# Crystals that contain titanium: calculated volume per atom, formation energy and elastic constant C12

The volume per atom, formation energy and elastic constant C12 given below for 7 crystals that contain titanium were obtained from revPBE calculations performed with SIESTA.

```
crystal,structure,volume per atom (Å³),formation energy (eV/atom),C12 (GPa)
Ba2TiPbO6,P4/mmm,15.1,-2.37,62.1
ZrTiC2,P4/mmm,11.9,-0.85,125.5
TiNbC2,P4/mmm,10.9,-0.80,169.3
TiTaC2,P4/mmm,10.9,-0.86,178.8
TiWC2,P4/mmm,10.4,-0.49,218.8
TiMoN2,P-3m1,10.0,-1.03,169.8
TiN,rock salt,9.8,-1.80,122.6
```

In most cases, a crystal whose formation energy is higher also has an elastic constant C12 that is higher. ZrTiC2 and TiMoN2 depart from this trend: ZrTiC2 has the higher formation energy (-0.85 eV/atom against -1.03 eV/atom), yet its elastic constant C12 is lower (125.5 GPa against 169.8 GPa). Across the table, the elastic constant C12 is highest for TiWC2 (218.8 GPa) and lowest for Ba2TiPbO6 (62.1 GPa). Of the crystals listed, 4 contain carbon. Their elastic constant C12 averages 173.1 GPa, whereas the remaining crystals average 118.2 GPa.